This table gives calculated values of the surface energy and work function for 10 films with (11-20) faces, with every calculation done in Quantum ESPRESSO at the PBE level.

| crystal | crystal structure | film | surface energy (J/m²) | work function (eV) |
|---|---|---|---|---|
| Hf4N3(11-20) | R3m | 4.8 Å | 2.3 | 3.491 |
| SnPbBi2(11-20) | P3m1 | 7.6 Å | 0.3 | 3.929 |
| ScVC2(11-20) | R-3m | 4.6 Å | 2.7 | 3.947 |
| CaAlSi(11-20) | P-6m2 | 6.3 Å | 1.0 | 4.004 |
| GeSn2Pb3(11-20) | P3m1 | 9.5 Å | 0.4 | 4.114 |
| MoC(11-20) | WC type | 7.3 Å | 3.3 | 4.246 |
| AgAu(11-20) | R-3m | 8.8 Å | 0.9 | 4.517 |
| GaAlN2(11-20) | R-3m | 7.4 Å | 2.3 | 4.601 |
| MgFeB4(11-20) | P6/mmm | 4.5 Å | 2.1 | 4.788 |
| CrAgSe2(11-20) | R3m | 7.5 Å | 0.4 | 4.850 |

There is no clear link between the surface energy and the work function in the data collected here. Of all the crystals in the table, CrAgSe2(11-20) has the largest work function at 4.850 eV, while Hf4N3(11-20) has the smallest work function at 3.491 eV.